### Oxygen vacancies in crystals that contain oxygen, calculated maximum shift of a host atom, defect formation energy and outward shift of the neighbours

Calculated values (MACE-MPA-0+D3(BJ), MACE) of the maximum shift of a host atom, defect formation energy and outward shift of the neighbours for 12 oxygen vacancies in crystals that contain oxygen follow.

```
crystal     crystal structure                                                          defect  max. shift of a host atom (Å)  defect formation energy (eV)  mean outward shift of neighbours (Å)
LiNbO2               P6_3/mmc                                     O vacancy, cell of 31 atoms                          0.078                         5.728                                   0.0
Al5HO8                 P6_3mc                       O vacancy (site 3 of 4), cell of 27 atoms                          0.125                         7.921                                  -0.1
PtO2                     Pnnm                                     O vacancy, cell of 23 atoms                          0.131                         2.631                                  -0.1
LaTaO4                 P2_1/c                       O vacancy (site 1 of 4), cell of 23 atoms                          0.139                         6.560                                   0.1
K6Si2O7                P2_1/c                       O vacancy (site 4 of 4), cell of 29 atoms                          0.191                         6.202                                  -0.2
YTaSi2O8                I-4m2                       O vacancy (site 1 of 2), cell of 35 atoms                          0.193                         5.920                                  -0.1
TaNbO5                   Immm                      O vacancy (next to 2 Nb), cell of 27 atoms                          0.243                         5.020                                   0.2
K2CaC2O6                 R-3m                                     O vacancy, cell of 32 atoms                          0.361                         5.382                                  -0.3
Ba3Si6N4O9                 P3                       O vacancy (site 1 of 3), cell of 43 atoms                          0.407                         6.238                                  -0.2
SiGeO4                P-42_1m             O vacancy (next to 2 Ge and 1 Si), cell of 23 atoms                          0.681                         5.159                                  -0.2
SiGe2SnO8                Cmm2  O vacancy (next to 1 Ge, 1 O, 1 Si and 1 Sn), cell of 23 atoms                          0.815                         4.008                                  -0.2
NaBH8O7                   P-1                       O vacancy (site 5 of 7), cell of 33 atoms                          1.182                         3.953                                  -1.2
```

The largest maximum shift of a host atom in the table belongs to the O vacancy in NaBH8O7 (1.182 Å), the smallest to the O vacancy in LiNbO2 (0.078 Å). Crystals with a larger outward shift of the neighbours mostly have a smaller maximum shift of a host atom. An exception: the O vacancy in TaNbO5, with outward shift of the neighbours 0.2 Å, has a maximum shift of a host atom of 0.243 Å, while the O vacancy in Al5HO8, with outward shift of the neighbours -0.1 Å, has 0.125 Å. So the O vacancy in TaNbO5 has the larger outward shift of the neighbours, but its maximum shift of a host atom is larger.